# Crystals of space group I4/mmm that contain tellurium: formation energy and volume per atom

For this table we took 8 crystals of space group I4/mmm that contain tellurium and ran MACE-MPA-0 calculations in MACE 0.3.16 to get their formation energy and volume per atom. The mean atomic mass in the table was not a calculated result. It followed directly from the formula.

\begin{tabular}{lrrr}
\hline
crystal & formation energy (eV/atom) & mean atomic mass (u) & volume per atom (Å³) \\
\hline
Ba2ZrTe4 & -1.36 & 125 & 39.00 \\
Al2TeO2 & -1.86 & 43 & 14.55 \\
ZnPb2Te3 & -0.29 & 144 & 32.50 \\
AgTeSe2 & -0.02 & 98 & 23.99 \\
AgTe2Se & -0.05 & 111 & 26.41 \\
P2TeO2 & -0.22 & 44 & 14.65 \\
Ta2Te5 & 0.16 & 143 & 50.60 \\
Ge4SnTe5 & -0.13 & 105 & 28.24 \\
\hline
\end{tabular}

Crystals whose volume per atom was larger usually had a mean atomic mass that was higher as well, with some exceptions. Take Ba2ZrTe4 and ZnPb2Te3. Ba2ZrTe4 had a larger volume per atom (39.00 Å³ vs. 32.50 Å³) but a lower mean atomic mass (125 u vs. 144 u), which went against the trend. Looking down the volume per atom column, Ta2Te5 came out on top with 50.60 Å³, while Al2TeO2 was at the other end with 14.55 Å³.